We calculated the elastic constant C12, elastic constant C33 and formation energy of 10 crystals that contain silver with PET-OMAD-S in UPET 0.3.1, and the table collects the results.

```
crystal	C12 (GPa)	C33 (GPa)	formation energy (eV/atom)
CuAg3Ru4 (R-3m)	216.2	314.80	0.5235
AgInTe2 (R3m)	38.5	56.20	-0.1616
ZrAgTeSe (R3m)	41.4	87.53	-0.6120
Ag2SnPbTe4 (I-4)	33.8	47.59	-0.0516
AgAuSn (R3m)	78.4	150.20	0.0469
TaNbAg2 (P4/mmm)	114.8	227.07	0.2759
SrAgAs (P4_2/mmc)	11.5	41.33	-0.5125
CuAg (P4/mmm)	85.5	142.95	0.0978
ZrZnAgC2 (I-4m2)	106.1	153.38	0.5191
LiAgSe (P4/mmm)	16.4	207.24	-0.3861
```

The highest elastic constant C33 belongs to CuAg3Ru4, at 314.80 GPa. The lowest belongs to SrAgAs, at 41.33 GPa. The elastic constant C33 and the elastic constant C12 tend to rise together: a higher elastic constant C33 usually means a higher elastic constant C12. LiAgSe and ZrAgTeSe go against this tendency: LiAgSe has the higher elastic constant C33 (207.24 GPa against 87.53 GPa), yet its elastic constant C12, 16.4 GPa, is lower than that of ZrAgTeSe, 41.4 GPa. A mean elastic constant C33 of 63.77 GPa holds for the 3 crystals that contain tellurium, against 176.71 GPa for the rest.